## Calculated mean nearest-neighbour distance and surface energy for films that contain palladium

The table below lists the mean nearest-neighbour distance and surface energy of 12 films that contain palladium, all calculated with PET-OMat-S in UPET.

| crystal | crystal structure | film | mean nearest-neighbour distance (Å) | surface energy (J/m²) |
|---|---|---|---|---|
| NiPdSi2(010) | Pmc2_1 | 11.7 Å | 2.3495 | 1.52 |
| Ni4Pd(100) | C2/m | 10.8 Å | 2.4384 | 1.96 |
| MnFePdSi(110) | F-43m | 4.1 Å | 2.4556 | 1.44 |
| TiPdSi2(010) | P2_1/m | 3.5 Å | 2.4606 | 1.27 |
| PdSe2(010) | Pa-3 | 6.3 Å | 2.4746 | 0.18 |
| Co2Pd(001) | Immm | 11.9 Å | 2.4957 | 2.51 |
| PdPtGe2(010) | P2_1/m | 3.6 Å | 2.5143 | 0.68 |
| InNiPdSb(100) | Pmn2_1 | 5.5 Å | 2.5621 | 0.88 |
| PdIr4(100) | C2/m | 4.0 Å | 2.6359 | 2.47 |
| HfPd2(110) | I4/mmm | 4.8 Å | 2.6621 | 1.45 |
| InPd2Sb(100) | Pmma | 10.5 Å | 2.7177 | 0.47 |
| InPd3(100) | I4/mmm | 6.1 Å | 2.7687 | 1.28 |

The highest surface energy in the table was found for Co2Pd(001) (2.51 J/m²), the lowest surface energy for PdSe2(010) (0.18 J/m²). The mean nearest-neighbour distance did not follow the surface energy in any clear way across these crystals.